# A computational survey of outward shift of the neighbours, maximum shift of a host atom and defect formation energy in point defects in crystals that contain silver

This table collects PET-OMat-S results for the outward shift of the neighbours, maximum shift of a host atom and defect formation energy of 18 point defects in crystals that contain silver. I performed the calculations with UPET.

| crystal | crystal structure | defect | mean outward shift of neighbours (Å) | max. shift of a host atom (Å) | defect formation energy (eV) |
|---|---|---|---|---|---|
| NiCuAgSn | P2_1/m | Sn vacancy, cell of 31 atoms | -0.290 | 2.546 | 1.006 |
| TaAgS3 | Cmcm | S vacancy (10-fold site), cell of 29 atoms | -0.192 | 1.343 | 1.050 |
| AgBiS2 | R-3m | S vacancy, cell of 27 atoms | -0.234 | 0.589 | 1.486 |
| SrNiAgAs2 | I-4m2 | As-on-Ag antisite, +2% biaxial strain in the (001) plane, cell of 25 atoms | 0.027 | 0.431 | 0.788 |
| Ag3BiTe4 | C2/m | Ag-on-Te antisite (next to 5 Ag and 1 Bi), cell of 24 atoms | -0.059 | 0.260 | 1.059 |
| Cu5AgSn2 | Pmm2 | Sn vacancy (site 1 of 2), cell of 31 atoms | -0.110 | 0.245 | 1.436 |
| InAgSe2 | I-42d | In vacancy, cell of 31 atoms | -0.123 | 0.212 | 3.408 |
| AlGaAg2Se4 | I-4 | Al-on-Ag antisite (site 2 of 2), cell of 40 atoms | -0.180 | 0.184 | 0.690 |
| CaAgAs | P-62m | As vacancy (next to 6 Ag and 3 Ca), cell of 26 atoms | -0.118 | 0.177 | 1.969 |
| Ti2Ag2SiGe | Pmn2_1 | Si-on-Ag antisite (next to 2 Ag, 3 Ge, 1 Si and 6 Ti), cell of 24 atoms | -0.050 | 0.166 | 0.325 |
| TaCr3Ag2S8 | R-3m | Cr-on-Ag antisite, cell of 28 atoms | -0.081 | 0.152 | -0.040 |
| CuAgO | Cmme | Ag vacancy, cell of 23 atoms | -0.151 | 0.151 | 0.308 |
| Cu7AgO4 | R-3m | Cu vacancy (site 2 of 3), cell of 23 atoms | 0.149 | 0.149 | 0.345 |
| Ag3Ir3W4Mo2 | Pm | Mo vacancy (next to 4 Ag, 4 Ir, 1 Mo and 3 W), cell of 23 atoms | -0.017 | 0.125 | 1.707 |
| Na5Ag3O4 | I4/mmm | Na vacancy (10-fold site), cell of 23 atoms | 0.047 | 0.113 | 1.883 |
| Cu2AgAsS4 | I-42m | S-on-As antisite, cell of 40 atoms | 0.033 | 0.076 | 1.905 |
| Al6Ag | C2/m | Al-on-Ag antisite, cell of 28 atoms | -0.025 | 0.041 | -0.022 |
| Ag5Au3 | P-6m2 | Ag vacancy (site 1 of 3), cell of 23 atoms | -0.035 | 0.040 | 0.711 |

In general, the outward shift of the neighbours is smaller where the maximum shift of a host atom is larger, although the trend is not strict. An exception: the As-on-Ag antisite in SrNiAgAs2 has a larger maximum shift of a host atom than the Ag vacancy in CuAgO (0.431 Å against 0.151 Å), yet its outward shift of the neighbours of 0.027 Å is larger than the -0.151 Å of the Ag vacancy in CuAgO.

The defects are treated as neutral, and each energy assumes that atoms are exchanged with the pure elements.